My calculations with SevenNet-l3i5 in SevenNet gave the maximum zone-centre phonon frequency without LO shift and formation energy of the 14 crystals of three elements shown in the table.

```json
[
  {"crystal": "RbB3C5 (Amm2)", "max. phonon at Γ, no LO shift (cm⁻¹)": 1351, "formation energy (eV/atom)": 0.0766},
  {"crystal": "CsB3C5 (Amm2)", "max. phonon at Γ, no LO shift (cm⁻¹)": 1349, "formation energy (eV/atom)": 0.0700},
  {"crystal": "FeNi6Pt (P4/mmm)", "max. phonon at Γ, no LO shift (cm⁻¹)": 277, "formation energy (eV/atom)": -0.0854},
  {"crystal": "AlNi2Se2 (I4/mmm)", "max. phonon at Γ, no LO shift (cm⁻¹)": 224, "formation energy (eV/atom)": -0.0950},
  {"crystal": "Ta2NbRu3 (P4/mmm)", "max. phonon at Γ, no LO shift (cm⁻¹)": 148, "formation energy (eV/atom)": -0.2677},
  {"crystal": "FeNi3B3 (Cc)", "max. phonon at Γ, no LO shift (cm⁻¹)": 695, "formation energy (eV/atom)": -0.2846},
  {"crystal": "NbAl4Mo (F222)", "max. phonon at Γ, no LO shift (cm⁻¹)": 344, "formation energy (eV/atom)": -0.3038},
  {"crystal": "HfCoAs (half-Heusler)", "max. phonon at Γ, no LO shift (cm⁻¹)": 219, "formation energy (eV/atom)": -0.3559},
  {"crystal": "CoRuSi2 (P2_1)", "max. phonon at Γ, no LO shift (cm⁻¹)": 398, "formation energy (eV/atom)": -0.5870},
  {"crystal": "Li3InS2 (Cmme)", "max. phonon at Γ, no LO shift (cm⁻¹)": 522, "formation energy (eV/atom)": -0.7715},
  {"crystal": "Zr3InN4 (Pm-3m)", "max. phonon at Γ, no LO shift (cm⁻¹)": 412, "formation energy (eV/atom)": -1.1279},
  {"crystal": "Mg2Cu3O5 (C2/m)", "max. phonon at Γ, no LO shift (cm⁻¹)": 551, "formation energy (eV/atom)": -1.3426},
  {"crystal": "TiCd2O4 (Pbam)", "max. phonon at Γ, no LO shift (cm⁻¹)": 620, "formation energy (eV/atom)": -1.8627},
  {"crystal": "Hf2In2O7 (C2/m)", "max. phonon at Γ, no LO shift (cm⁻¹)": 876, "formation energy (eV/atom)": -2.5295}
]
```

At the top of the range for maximum zone-centre phonon frequency without LO shift is RbB3C5 with 1351 cm⁻¹, and at the bottom is Ta2NbRu3 with 148 cm⁻¹. I could not find any clear relation between the maximum zone-centre phonon frequency without LO shift and the formation energy in this table. For the 3 crystals that contain boron, I got a mean maximum zone-centre phonon frequency without LO shift of 1132 cm⁻¹, compared with 417 cm⁻¹ for all other crystals in the table.